For 15 selenium-doped crystals, the change in volume per atom, maximum gap near the Fermi level and maximum atomic spin moment were calculated with r2SCAN. The calculations were done in VASP 6.6.1. The table shows the results.

```
crystal      crystal structure                      defect  change in volume (%)  max. gap near the Fermi level (eV)  max. spin moment of an atom (μB)
Mg4AsBr3Cl2              P-62m  Se-doped, cell of 30 atoms                  1.05                                1.31                             0.287
SiN2                      Pa-3  Se-doped, cell of 24 atoms                  9.18                                2.65                             0.303
NaCa2TlI6                 Amm2  Se-doped, cell of 30 atoms                 -1.56                                3.34                             0.343
BaI2                     P-62m  Se-doped, cell of 27 atoms                 -0.76                                2.15                             0.424
KNa3I4                   Pm-3m  Se-doped, cell of 32 atoms                 -0.75                                3.75                             0.449
Li3BrCl2                  Immm  Se-doped, cell of 30 atoms                  0.22                                4.57                             0.471
LaBr3                   P6_3/m  Se-doped, cell of 24 atoms                  0.41                                2.08                             0.487
KCl                  rock salt  Se-doped, cell of 32 atoms                  1.47                                4.24                             0.504
BaBr2                     Pnma  Se-doped, cell of 24 atoms                  0.16                                2.84                             0.506
BaClF                   P4/nmm  Se-doped, cell of 24 atoms                  1.49                                3.79                             0.509
CaH2CClO3                 C2/m  Se-doped, cell of 32 atoms                  1.64                                2.00                             0.510
K2BrCl                    R-3m  Se-doped, cell of 28 atoms                  1.47                                3.23                             0.512
Cs2AgAuCl6              I4/mmm  Se-doped, cell of 30 atoms                  0.92                                1.22                             0.512
KIF4                    I4/mcm  Se-doped, cell of 24 atoms                 -2.05                                2.00                             0.514
KNaCl2                  P4/mmm  Se-doped, cell of 32 atoms                  1.23                                3.36                             0.526
```

The maximum atomic spin moment ranges from 0.287 μB for Se-doped Mg4AsBr3Cl2 to 0.526 μB for Se-doped KNaCl2. There is no obvious pattern linking the maximum atomic spin moment to the change in volume per atom in these data.